## Table of maximum atomic spin moment and density of states near the Fermi level, point defects in crystals that contain iron

Calculated values of maximum atomic spin moment and density of states near the Fermi level for 10 point defects in crystals that contain iron follow. Method: PBEsol. Program: GPAW 26.7.0. Structures: relaxed with r2SCAN before these calculations.

| crystal | crystal structure | defect | max. spin moment of an atom (μB) | DOS within 0.4 eV of the Fermi level (states/eV per atom) |
|---|---|---|---|---|
| Sr2FeClO3 | P4/nmm | 16.7% N | 3.45 | 0.38 |
| FeCo2Ge | Heusler | Sn-doped, cell of 32 atoms | 2.70 | 1.16 |
| FeCo | CsCl type | Si-doped, cell of 32 atoms | 2.69 | 0.95 |
| Fe11Si5 | Pm-3m | 20% Sb | 2.65 | 0.93 |
| Fe3Ge | Fm-3m | Sb-doped, cell of 32 atoms | 2.52 | 0.89 |
| AlFe3 | Fm-3m | Ge-doped, cell of 32 atoms | 2.38 | 1.01 |
| Fe | bcc | Li-doped, cell of 32 atoms | 2.33 | 1.01 |
| GaFe3 | Cu3Au type | Sn-doped, cell of 32 atoms | 2.28 | 0.65 |
| Fe5SiB2 | I4/mcm | Al-doped, cell of 32 atoms | 2.08 | 0.90 |
| Fe2B | I4/mcm | C-doped, cell of 24 atoms | 1.89 | 0.84 |

C-doped Fe2B sits at the bottom in maximum atomic spin moment with 1.89 μB. Sr2FeClO3 with 16.7% N sits at the top with 3.45 μB. Sorting by the maximum atomic spin moment gives no recognizable order in the density of states near the Fermi level.